Crystals of three elements: formation energy, mean nearest-neighbour distance and density of states near the Fermi level

This data set lists the formation energy, mean nearest-neighbour distance and density of states near the Fermi level of 13 crystals of three elements. All values were calculated with PBEsol in ABINIT.

| crystal | formation energy (eV/atom) | mean nearest-neighbour distance (Å) | DOS within 0.2 eV of the Fermi level (states/eV per atom) |
|---|---|---|---|
| Li2CuSb (P6_3/mmc) | −0.414 | 2.629 | 0.08 |
| TiAl2Cu (P-6m2) | −0.249 | 2.627 | 0.45 |
| Hf2TiC3 (P-3m1) | −0.945 | 2.245 | 0.15 |
| VMoN2 (Imm2) | −1.015 | 2.099 | 0.46 |
| Ti2GeC (P6_3/mmc) | −0.919 | 2.259 | 0.40 |
| La3SnO (Pm-3m) | −1.608 | 2.700 | 0.95 |
| Ga3SbP4 (I-42m) | −0.079 | 2.392 | 0.30 |
| HfTi3N4 (Cmmm) | −1.942 | 2.128 | 0.42 |
| MgAgSn (half-Heusler) | −0.198 | 2.793 | 0.35 |
| TaWMo2 (Cmm2) | −0.068 | 2.709 | 0.43 |
| NbMoSi (P-62m) | −0.603 | 2.548 | 0.39 |
| NbRuN2 (P-3m1) | −0.216 | 2.107 | 0.60 |
| Nb2GaC (P6_3/mmc) | −0.620 | 2.330 | 0.42 |

La3SnO has the highest density of states near the Fermi level of all entries, at 0.95 states/eV per atom. At the other end is Li2CuSb, with 0.08 states/eV per atom. Within this table, density of states near the Fermi level and formation energy show no clear relationship.